**Work function and density of states near the Fermi level, films with (100) faces**

The table lists work function and density of states near the Fermi level for 9 films with (100) faces. All values are calculated with PBE in SIESTA 5.4.2. Geometries come from a relaxation with LDA.

```
crystal            crystal structure                    film  work function (eV)  DOS within 0.2 eV of the Fermi level (states/eV per atom)
Nb2W3Mo2(100)                   C2/m                   4.9 Å                 3.4                                                      1.361
NiRu(100)                       C2/m                  12.5 Å                 4.8                                                      1.311
TiGe2(100)                      Fddd                   6.2 Å                 3.8                                                      0.839
VO2(100)                    P4_2/mnm                  11.3 Å                 5.5                                                      0.640
ZrTiSi3Ge(100)                    C2                   6.5 Å                 3.8                                                      0.566
Zn3Al8In4Pt3(100)                  –  9 Å, In at the surface                 4.0                                                      0.480
CaZnBeGe2(100)                P4/nmm                   4.0 Å                 3.7                                                      0.444
W3Si4Ge2(100)                   C2/m                   5.9 Å                 4.7                                                      0.430
LaGa3Pd(100)                   I-4m2                   8.5 Å                 3.4                                                      0.393
```

In this table, work function does not follow density of states near the Fermi level in any clear way.